# Table of mean nearest-neighbour distance, density and band gap: crystals of space group Pm-3m

The table below lists the mean nearest-neighbour distance, density and band gap of 10 crystals of space group Pm-3m, calculated at the r2SCAN level with VASP.

| crystal | mean nearest-neighbour distance (Å) | density (g/cm³) | band gap (eV) |
|---|---|---|---|
| Ca3PN | 2.55 | 2.62 | 1.145 |
| Ca3AsN | 2.57 | 3.24 | 1.061 |
| Ca3SbN | 2.63 | 3.70 | 0.724 |
| Mg3TeC | 2.42 | 3.96 | 1.175 |
| Sc3AlN4 | 2.21 | 4.19 | 0.813 |
| Ca3BiN | 2.65 | 4.86 | 0.739 |
| Fe3NiN | 2.04 | 7.43 | 0.000 |
| CdPb3Se4 | 3.03 | 7.80 | 0.000 |
| TaNb3N4 | 2.22 | 9.80 | 0.000 |
| Ta3AlC | 2.31 | 12.39 | 0.000 |

Where a single element is exchanged for its heavier group neighbour, the band gap goes up at some steps and down at others (Ca3PN 1.145 eV, Ca3AsN 1.061 eV, Ca3SbN 0.724 eV, Ca3BiN 0.739 eV). On the whole, crystals with a higher density have a smaller band gap. Mg3TeC and Ca3AsN are an exception: the density of Mg3TeC is higher (3.96 g/cm³ against 3.24 g/cm³), but its band gap of 1.175 eV is larger than that of Ca3AsN (1.061 eV). Sc3AlN4 and Ca3SbN should be flagged as well. In spite of the higher density of Sc3AlN4 (4.19 g/cm³, compared with 3.70 g/cm³ for Ca3SbN), the band gap of Sc3AlN4 is larger, at 0.813 eV against 0.724 eV. The 4 crystals that contain calcium have a mean band gap of 0.917 eV, against 0.331 eV for the remainder.